### Computed Debye temperature, maximum zone-centre phonon frequency without LO shift and shear modulus for a set of crystals that contain lanthanum

The table lists the calculated Debye temperature, maximum zone-centre phonon frequency without LO shift and shear modulus of 12 crystals that contain lanthanum. All values were obtained with r2SCAN in VASP 6.6.1.

| crystal | elastic Debye temperature (K) | max. phonon at Γ, no LO shift (cm⁻¹) | shear modulus (GPa) |
|---|---|---|---|
| LaAs (rock salt) | 289.5 | 120.8 | 44.07 |
| LaAg2 (P6/mmm) | 165.9 | 152.6 | 16.45 |
| LaGa3 (Cu3Au type) | 277.9 | 166.4 | 36.41 |
| LaGe3 (Cu3Au type) | 291.7 | 178.1 | 41.14 |
| LaSe (rock salt) | 252.8 | 181.2 | 34.28 |
| LaMg3 (Fm-3m) | 324.0 | 230.8 | 28.74 |
| LaAl2 (cubic Laves) | 376.9 | 314.6 | 49.70 |
| LaYO3 (P3m1) | 338.5 | 492.1 | 37.78 |
| La2O3 (R-3c) | 334.8 | 515.0 | 41.91 |
| LaLuO3 (P3m1) | 281.2 | 524.2 | 34.37 |
| LaAlPbO4 (I4mm) | 376.2 | 637.8 | 55.92 |
| LaH2 (fluorite) | 358.8 | 962.5 | 37.11 |

The maximum zone-centre phonon frequency without LO shift and the Debye temperature tend to rise together: where the maximum zone-centre phonon frequency without LO shift is higher, the Debye temperature is mostly higher as well. LaSe and LaAs depart from this tendency. The maximum zone-centre phonon frequency without LO shift of LaSe is higher (181.2 cm⁻¹ against 120.8 cm⁻¹), but its Debye temperature is lower (252.8 K against 289.5 K).

A further exception concerns LaLuO3 and LaMg3: LaLuO3 has the higher maximum zone-centre phonon frequency without LO shift (524.2 cm⁻¹ against 230.8 cm⁻¹), yet its Debye temperature is lower (281.2 K against 324.0 K). Averaged over the 4 crystals that contain oxygen, the maximum zone-centre phonon frequency without LO shift is 542.3 cm⁻¹. For the remaining crystals it is 288.4 cm⁻¹.